The volumes per atom of crystals that contain titanium

We calculate the volumes per atom of 13 crystals that contain titanium with MEAM in LAMMPS, and the following table reports the results. The column of mean atomic masses follows from the formulas and owes nothing to the calculations.

```
crystal   structure  mean atomic mass (u)  volume per atom (Å³)
TiPt8        I4/mmm                178.72                15.160
TiPt           Pmma                121.47                15.804
TiPt           R-3m                121.47                15.913
TiPd3      P6_3/mmc                 91.78                14.918
Ti3Pt         Pm-3n                 84.67                16.472
Ti2Pd3         Cmcm                 83.00                15.297
TiCo5           R32                 57.09                11.475
Ti2Ni         P-3m1                 51.48                14.976
TiV            Cmmm                 49.40                15.674
TiAlNi         Amm2                 44.51                14.072
TiAl3Ni2      P-3m1                 41.03                14.206
TiN        P6_3/mmc                 30.94                 9.687
TiN       NiAs type                 30.94                 9.903
```

- On the whole, the mean atomic mass grows with the volume per atom, although the trend admits exceptions.
- Compare Ti3Pt with TiPt8. The volume per atom of Ti3Pt is larger (16.472 Å³ against 15.160 Å³), while its mean atomic mass is lower (84.67 u against 178.72 u).
- A mean volume per atom of 15.837 Å³ characterizes the 4 crystals that contain platinum, compared with 13.356 Å³ for the others.
- Ti3Pt shows the largest volume per atom in the table (16.472 Å³), while TiN (P6_3/mmc) shows the smallest (9.687 Å³).